## Computed densities of states near the Fermi level in a set of crystals of space group P-6m2

For 14 crystals of space group P-6m2, the densities of states near the Fermi level were calculated with PBE, using FLEUR. The results are given in the following table. Structural relaxation had been carried out earlier with PBEsol, not with the method of these calculations. The mean atomic mass requires no calculation of the kind described here. It is fixed by the formula.

| crystal | mean atomic mass (u) | DOS within 0.2 eV of the Fermi level (states/eV per atom) |
|---|---|---|
| Ta2AsP | 117 | 0.146 |
| In3Ag | 113 | 0.388 |
| TaW4C5 | 98 | 0.258 |
| ZrHf3N4 | 85 | 0.259 |
| Ru4SiGe | 84 | 1.357 |
| Zr2V | 78 | 1.310 |
| Ni3Cu3Sn2 | 76 | 0.519 |
| Mn3Fe3GeSn | 65 | 0.767 |
| TaVC2 | 64 | 0.569 |
| CsLaTi2S6 | 56 | 0.271 |
| TiNbAlC | 45 | 0.348 |
| Ga2CO | 42 | 0.087 |
| Cr4AlGaC2 | 41 | 0.793 |
| Cr4MoN5 | 37 | 0.692 |

A plot of the density of states near the Fermi level against the mean atomic mass for these crystals would show no clear trend. With a mean atomic mass of 85 u, ZrHf3N4 is close to Ru4SiGe (84 u). The density of states near the Fermi level of the two is nonetheless quite different, 0.259 states/eV per atom for ZrHf3N4 and 1.357 states/eV per atom for Ru4SiGe. The highest density of states near the Fermi level in the table is that of Ru4SiGe, at 1.357 states/eV per atom, and the lowest is that of Ga2CO, at 0.087 states/eV per atom.

These results say nothing about whether every crystal listed can be synthesised. Several exist only on paper.